Indium-doped crystals: change in volume per atom, distance to the site's neighbours and substitution energy

This table covers 11 indium-doped crystals. For each crystal it gives the change in volume per atom, distance to the site's neighbours and substitution energy. The values come from calculations with PET-OMat-S, run in UPET.

| crystal | crystal structure | defect | change in volume (%) | mean distance to neighbours (Å) | substitution energy (eV) |
|---|---|---|---|---|---|
| ScAlGa2O6 | R3 | In-doped, cell of 40 atoms | 2.157 | 2.166 | 1.09 |
| ZnAlGaO4 | Imma | In-doped, cell of 28 atoms | 3.736 | 2.111 | 1.97 |
| Mg4ZnO5 | Immm | In-doped, cell of 50 atoms | 2.276 | 2.210 | 1.96 |
| Al2CdSO3 | R-3m | In-doped, cell of 28 atoms | 0.485 | 2.250 | 0.20 |
| Ge2Sn | P3m1 | In-doped, cell of 24 atoms | −0.111 | 2.636 | 0.31 |
| LaAl2Ge2 | P-3m1 | In-doped, cell of 30 atoms | 1.688 | 2.711 | 1.08 |
| AlAg | R-3m | In-doped, cell of 32 atoms | 1.538 | 2.954 | 0.52 |
| Hg4TeSe3 | P3m1 | In-doped, cell of 32 atoms | 0.367 | 2.789 | −0.69 |
| AlGa5Sb6 | Cm | In-doped, cell of 24 atoms | 1.700 | 2.813 | 0.18 |
| ThGa2 | I4_1/amd | In-doped, +1.6% biaxial strain in the (001) plane, cell of 30 atoms | 0.801 | 2.568 | 0.81 |
| LuRu2Si2 | I4/mmm | In-doped, cell of 25 atoms | 2.951 | 2.603 | 2.75 |

Among these crystals, the change in volume per atom is largest for In-doped ZnAlGaO4 (3.736 %). It is smallest for In-doped Ge2Sn (−0.111 %). The table shows a tendency. The substitution energy mostly grows with the change in volume per atom. In-doped AlGa5Sb6 and In-doped ThGa2 go against this tendency. The change in volume per atom of In-doped AlGa5Sb6 is larger, at 1.700 % against 0.801 %. Yet its substitution energy is lower, at 0.18 eV against 0.81 eV.

Every defect is neutral. The pure elements serve as the source and sink of the exchanged atoms.